Values of shear modulus and Poisson's ratio across crystals of space group Fm-3m

Using UPET 0.3.1 at the PET-MAD-S 1.6 level, we calculated the shear modulus and Poisson's ratio of 18 crystals of space group Fm-3m. The table summarizes the results.

<table>
<tr><th>crystal</th><th>shear modulus (GPa)</th><th>Poisson's ratio</th></tr>
<tr><td>CaSiF6</td><td>28</td><td>0.32</td></tr>
<tr><td>Li3Mg</td><td>6</td><td>0.33</td></tr>
<tr><td>Pt7Sn</td><td>47</td><td>0.40</td></tr>
<tr><td>SrGeF6</td><td>19</td><td>0.35</td></tr>
<tr><td>LuYF6</td><td>30</td><td>0.34</td></tr>
<tr><td>Ca3Al</td><td>14</td><td>0.29</td></tr>
<tr><td>Ba2MgWS6</td><td>34</td><td>0.28</td></tr>
<tr><td>CsKMg2F6</td><td>47</td><td>0.22</td></tr>
<tr><td>In2SnF6</td><td>8</td><td>0.36</td></tr>
<tr><td>Li6CdCl8</td><td>19</td><td>0.25</td></tr>
<tr><td>BaSrIn6</td><td>20</td><td>0.24</td></tr>
<tr><td>K2SnI6</td><td>5</td><td>0.32</td></tr>
<tr><td>Cs2SnF6</td><td>18</td><td>0.12</td></tr>
<tr><td>InPt7</td><td>47</td><td>0.39</td></tr>
<tr><td>Ta3W</td><td>43</td><td>0.38</td></tr>
<tr><td>Li3Hg</td><td>7</td><td>0.38</td></tr>
<tr><td>Au7Sn</td><td>14</td><td>0.44</td></tr>
<tr><td>Ba2SrSO6</td><td>70</td><td>0.26</td></tr>
</table>

Among these crystals, the Poisson's ratio of Au7Sn is highest, at 0.44. That of Cs2SnF6 is lowest, at 0.12. No consistent trend connects the Poisson's ratio with the shear modulus here.